**Table: Young's modulus, longitudinal speed of sound, elastic constant C44 and Debye temperature for elemental crystals**

This page gives calculated Young's modulus, longitudinal speed of sound, elastic constant C44 and Debye temperature for 13 elemental crystals. The calculations were done in SevenNet at the SevenNet-l3i5 level.

```
crystal  structure  Young's modulus (GPa)  longitudinal speed of sound (km/s)  C44 (GPa)  elastic Debye temperature (K)
C          diamond                 890.66                               16.54      478.2                        1911.90
Tc             fcc                 152.05                                5.74       63.0                         303.73
Fe             fcc                 173.99                                4.97      174.3                         423.08
W              bcc                 248.18                                4.85       84.4                         290.78
Fe             bcc                 143.69                                4.70      100.2                         388.91
Pd             fcc                 144.00                                4.55       80.8                         289.90
Co             fcc                 156.10                                4.53      116.8                         394.67
Pt             fcc                 158.21                                3.96       77.7                         223.11
Se           Pm-3m                  28.74                                3.95        7.1                         157.26
Ta             bcc                  61.71                                3.71       17.4                         146.68
Ag             fcc                  60.13                                3.51       29.7                         189.35
Au             fcc                  28.86                                2.90        8.9                          95.60
Sr             fcc                  16.56                                2.68       11.2                         138.45
```

There is a rough trend that the elastic constant C44 is higher where the Young's modulus is higher. Pt and Fe (bcc) do not follow this. The Young's modulus of Pt is higher (158.21 GPa versus 143.69 GPa), but its elastic constant C44 of 77.7 GPa is lower than the 100.2 GPa of Fe (bcc). The same happens with W and Co. Of the two, W has the higher Young's modulus (248.18 GPa vs. 156.10 GPa), while its elastic constant C44 (84.4 GPa) is lower than that of Co (116.8 GPa). Of all crystals in the table, C has the highest Young's modulus (890.66 GPa) and Sr the lowest Young's modulus (16.56 GPa).